With LDA in SIESTA, we calculate the band gap, density of states near the Fermi level and surface energy of 14 films that contain aluminium and list them below.

```
crystal	crystal structure	film	band gap (eV)	DOS within 0.2 eV of the Fermi level (states/eV per atom)	surface energy (J/m²)
TiAl2(010)	Cmmm	6.0 Å	0.000	0.42	1.9
AlCo(110)	CsCl type	9.9 Å	0.000	0.57	2.7
Al8Co3(100)	C2/m	12.1 Å	0.000	0.38	1.3
TiAl3(100)	I4/mmm	7.6 Å	0.000	0.73	2.2
AlInSbN(11-20)	R3m	5.8 Å	0.000	0.16	0.6
Al3Ir(11-20)	P6_3/mmc	10.7 Å	0.000	0.22	1.6
AlNi(101)	CsCl type	12.2 Å	0.000	0.43	2.1
KYAl8(010)	C2/m	8.6 Å	0.000	0.42	1.0
AlCu(010)	C2/m	4.0 Å	0.000	0.42	1.7
AlPt(110)	CsCl type	4.3 Å	0.000	0.53	1.6
Al4CuRu(100)	I422	12.0 Å	0.000	0.51	2.0
Al2Ni(001)	Immm	12.0 Å	0.000	0.48	1.8
Al5Co2(001)	C2/m	5.9 Å	0.000	0.62	1.8
Al2PtRh(110)	P4/mmm	8.8 Å	0.000	0.30	1.6
```

Where the density of states near the Fermi level is higher, the surface energy tends to be higher too. AlPt(110) and TiAl2(010) break the tendency. The density of states near the Fermi level is higher for AlPt(110) (0.53 states/eV per atom, against 0.42 states/eV per atom), while the surface energy is lower for AlPt(110) (1.6 J/m², against 1.9 J/m²). The surface energy ranges from 0.6 J/m² for AlInSbN(11-20) to 2.7 J/m² for AlCo(110).